Results for crystals of space group Pm: Poisson's ratio, transverse speed of sound, mean nearest-neighbour distance and Young's modulus

For 18 crystals of space group Pm, Poisson's ratio, transverse speed of sound, mean nearest-neighbour distance and Young's modulus were calculated with PET-MAD-S 1.6 in UPET and are tabulated below.

| crystal | Poisson's ratio | transverse speed of sound (km/s) | mean nearest-neighbour distance (Å) | Young's modulus (GPa) |
|---|---|---|---|---|
| Si5SnC6 | 0.1845 | 6.21 | 1.899 | 373.1 |
| HfSiC2 | 0.2747 | 3.47 | 1.949 | 236.4 |
| TiVW2C2 | 0.3272 | 3.04 | 2.079 | 276.6 |
| Mg6AlB3S12 | 0.2886 | 3.48 | 2.089 | 73.4 |
| Al6In2As5N3 | 0.2753 | 3.27 | 2.129 | 125.1 |
| NbMo3C2N2 | 0.2447 | 4.62 | 2.168 | 448.7 |
| Zr3TiN2 | 0.2775 | 3.64 | 2.196 | 216.1 |
| Y2ScAl2In3N8 | 0.2781 | 3.93 | 2.243 | 254.8 |
| Ti2PtIrSi4 | 0.3659 | 2.26 | 2.405 | 118.4 |
| Si11Sn5 | 0.2625 | 3.13 | 2.441 | 95.5 |
| Pd3PtSi3Ge | 0.3065 | 2.67 | 2.448 | 170.7 |
| MgZnCd2TeS3 | 0.3556 | 2.00 | 2.456 | 47.9 |
| GaAl3As4 | 0.2556 | 3.12 | 2.456 | 99.7 |
| Zn8Te5Se2S | 0.2885 | 2.17 | 2.499 | 66.1 |
| AlGa2InBiSbAs2 | 0.2637 | 2.28 | 2.539 | 74.2 |
| Al5GaSb4As2 | 0.2590 | 2.72 | 2.540 | 80.1 |
| Al3Ga2In5Sb6As4 | 0.2826 | 2.24 | 2.618 | 66.5 |
| Al3GaSb4 | 0.2673 | 2.50 | 2.670 | 71.2 |

Values of mean nearest-neighbour distance run from 1.899 Å (Si5SnC6) up to 2.670 Å (Al3GaSb4). A larger mean nearest-neighbour distance mostly goes with a lower Young's modulus. This does not hold for Pd3PtSi3Ge and Mg6AlB3S12. Although Pd3PtSi3Ge has the larger mean nearest-neighbour distance (2.448 Å against 2.089 Å), its Young's modulus of 170.7 GPa is higher than the 73.4 GPa of Mg6AlB3S12. Although TiVW2C2 and Mg6AlB3S12 nearly match in mean nearest-neighbour distance (2.079 Å against 2.089 Å), their Young's moduli are clearly apart, 276.6 GPa against 73.4 GPa.